**Mean nearest-neighbour distances calculated for crystals of four elements**

The mean nearest-neighbour distances of 10 crystals of four elements, calculated at the PBE+D3(BJ) level with VASP 6.6.1, are listed in the table. The mean atomic mass column is determined by the formula of each crystal, not by the calculations.

| crystal | structure | mean nearest-neighbour distance (Å) | mean atomic mass (u) |
|---|---|---|---|
| Sb2TeSeS | R3m | 2.8240 | 96.4 |
| ZrHfPt2Se8 | C2/m | 2.5784 | 107.6 |
| LiHf2CuSe5 | Cmcm | 2.5641 | 91.4 |
| ReWSe2S2 | P-6m2 | 2.4625 | 98.7 |
| TaWSeS3 | P3m1 | 2.4578 | 90.0 |
| TiPtSe2S2 | P2/m | 2.4557 | 77.5 |
| ReWSeS3 | P3m1 | 2.4212 | 90.9 |
| VPtSe2S2 | Pm | 2.3780 | 78.0 |
| InBSbN | Cm | 1.7913 | 65.3 |
| GaH4NF4 | I4/mcm | 1.4632 | 16.4 |

A higher mean atomic mass is generally accompanied by a larger mean nearest-neighbour distance, although the trend is not strict. An exception is provided by ZrHfPt2Se8 and Sb2TeSeS: ZrHfPt2Se8 has the higher mean atomic mass (107.6 u against 96.4 u), yet its mean nearest-neighbour distance is smaller (2.5784 Å against 2.8240 Å).